The following gap between filled and empty levels and maximum atomic spin moment values were obtained from unnamed-code calculations with HSE06. The set comprised 8 phosphorus-doped crystals that contain oxygen. Structural relaxation had been done separately, with PBEsol.

```
crystal     crystal structure                     defect  gap between filled and empty levels (eV)  max. spin moment of an atom (μB)
CdSO4                  Pmn2_1  P-doped, cell of 24 atoms                                     2.600                               0.3
LuScSi2O7                  C2  P-doped, cell of 33 atoms                                     2.192                               0.3
GeTe2O6                P2_1/c  P-doped, cell of 36 atoms                                     2.071                               0.4
TiSiGeSnO8               Imm2  P-doped, cell of 36 atoms                                     2.031                               0.4
MgV2O6                   C2/m  P-doped, cell of 54 atoms                                     1.984                               0.7
La3FeO6                    R3  P-doped, cell of 30 atoms                                     1.477                               3.9
La5YO9                     Cm  P-doped, cell of 30 atoms                                     1.308                               0.5
HfTiO4                 P2_1/m  P-doped, cell of 48 atoms                                     0.356                               0.4
```

In most cases, the crystals with the larger maximum atomic spin moment showed the smaller gap between filled and empty levels. The trend did not hold for P-doped MgV2O6 compared with P-doped HfTiO4. Although P-doped MgV2O6 had the larger maximum atomic spin moment (0.7 μB versus 0.4 μB), its gap between filled and empty levels (1.984 eV) was larger than that of P-doped HfTiO4 (0.356 eV).